Calculations with PBE in Quantum ESPRESSO were carried out for 13 crystals of space group P3m1 that contain arsenic. The table lists the resulting volume per atom and formation energy.

| crystal | volume per atom (Å³) | formation energy (eV/atom) |
|---|---|---|
| AlGa5Sb3As3 | 26.8 | −0.228 |
| In3SbAsP | 30.7 | −0.162 |
| InBAsP | 18.6 | 0.120 |
| AlInSbAs | 29.8 | −0.222 |
| MgSnAs2 | 28.7 | −0.257 |
| Ga3As2P | 22.8 | −0.367 |
| Al2GaAsN2 | 14.6 | −0.425 |
| AlGa2SbAs2N2 | 17.8 | −0.047 |
| Ga4Sb3As | 28.4 | −0.175 |
| AlGaIn2As4 | 26.6 | −0.292 |
| Al4As3P | 22.9 | −0.513 |
| AlGa2AsP2 | 21.8 | −0.460 |
| InSbAsN | 23.4 | 0.349 |

InSbAsN came out with the highest formation energy, 0.349 eV/atom. At the other end, Al4As3P gave −0.513 eV/atom. The formation energy did not follow the volume per atom in any evident way. A mean formation energy of −0.041 eV/atom was found for the 5 crystals that contain indium, compared with −0.309 eV/atom for the remainder. With PBE, calculated volumes were usually somewhat above measured ones, and densities correspondingly somewhat below. The results said nothing about whether all of these crystals could be made. Several were purely hypothetical.